Computed density of states near the Fermi level, surface energy and work function of films with (100) faces

The table lists the density of states near the Fermi level, surface energy and work function of 13 films with (100) faces, calculated with r2SCAN in GPAW 26.7.0.

| crystal | crystal structure | film | DOS within 0.2 eV of the Fermi level (states/eV per atom) | surface energy (J/m²) | work function (eV) |
|---|---|---|---|---|---|
| CaN2(100) | I4/mmm | 3.5 Å | 0.477 | 0.7 | 2.8 |
| Ti3MoN2(100) | Imm2 | 6.2 Å | 0.713 | 2.0 | 3.6 |
| LaRhGe3(100) | I4mm | 8.8 Å | 0.454 | 1.0 | 4.1 |
| V3B2(100) | P4/mbm | 8.5 Å | 0.625 | 4.1 | 4.1 |
| NbWSi4(100) | Cmmm | 9.1 Å | 0.493 | 2.2 | 4.1 |
| TaW2Mo2(100) | C2/m | 19.4 Å | 0.561 | 3.6 | 4.3 |
| SiC(100) | Pmma | 6.0 Å | 0.182 | 1.9 | 4.4 |
| TiMoSi2(100) | Pmn2_1 | 3.9 Å | 0.730 | 2.0 | 4.4 |
| MoAs2(100) | C2/m | 15.8 Å | 0.466 | 1.2 | 4.6 |
| Ta3WN4(100) | Imm2 | 7.3 Å | 0.492 | 2.9 | 4.7 |
| HfNiGe2(100) | Pmn2_1 | 3.9 Å | 0.342 | 1.2 | 5.0 |
| Cu2As(100) | P4/nmm | 3.8 Å | 0.879 | 0.8 | 5.0 |
| TlAuSe2(100) | I-4m2 | 3.7 Å | 1.039 | 0.2 | 5.6 |

Knowing the density of states near the Fermi level of a crystal here says little about its work function. TlAuSe2(100) shows the highest density of states near the Fermi level in the table (1.039 states/eV per atom). The lowest density of states near the Fermi level belongs to SiC(100) (0.182 states/eV per atom).